With PBE+D3(BJ) in GPAW 26.7.0, the band gaps were calculated for 9 crystals of space group Imm2 that contain phosphorus. The results are listed in the table. A separate method, PBEsol, was used earlier to relax the structures. The mean atomic mass is fixed by the formula. It is not obtained from the calculations. Band gaps calculated with PBE+D3(BJ) are usually smaller than measured ones.

| crystal | mean atomic mass (u) | band gap (eV) |
|---|---|---|
| Al2GaP3 | 36 | 1.605 |
| AlGaInP3 | 51 | 1.536 |
| Al2InAsP2 | 51 | 1.240 |
| Ga3AsP2 | 58 | 1.433 |
| Ga2InAsP2 | 65 | 0.779 |
| GaIn2P3 | 65 | 0.914 |
| Ga2SbAsP2 | 66 | 0.000 |
| AlIn2As2P | 73 | 0.635 |
| GaIn4Sb4P | 105 | 0.000 |

If only the 4 crystals that contain aluminium are taken, the mean band gap is 1.254 eV. For the others, the mean is 0.625 eV. The band gap and the mean atomic mass tend to move in opposite directions. A larger band gap is mostly found with a lower mean atomic mass. Against this tendency, the mean atomic mass of Ga3AsP2 (58 u) is higher than that of Al2InAsP2 (51 u), although Ga3AsP2 has a larger band gap (1.433 eV against 1.240 eV).